# Density and volume per atom for a set of crystals of space group P4/mmm

The following table gathers calculated density and volume per atom for 11 crystals of space group P4/mmm. The calculations were performed in the unnamed plane-wave code at the r2SCAN level.

```
crystal	density (g/cm³)	volume per atom (Å³)
SrSc2TiO6	4.3	12.509
YInP2	4.9	22.284
Ba2NbInO6	6.6	14.452
ZnCuPb2O4	8.0	15.768
CoCuW2	15.2	13.354
CaCuS2	3.5	19.870
Zr3TiN4	6.8	11.517
Ba2LaTaO6	6.9	16.718
SrCaF4	3.8	14.782
CaZnF4	4.2	11.817
Ba2LuCu3O6	7.0	14.527
```

- Knowing the volume per atom of a crystal in this set would tell one little about its density.
- The relation used throughout is that density is the mean atomic mass divided by the volume per atom, the factor 1.6605 converting from u per Å³ to g/cm³.
- If one separates the 3 crystals that contain calcium from the others, the mean density is 3.8 g/cm³ in the first group and 7.5 g/cm³ in the second.
- Of the crystals in the table, CoCuW2 has the highest density, at 15.2 g/cm³, and CaCuS2 the lowest, at 3.5 g/cm³.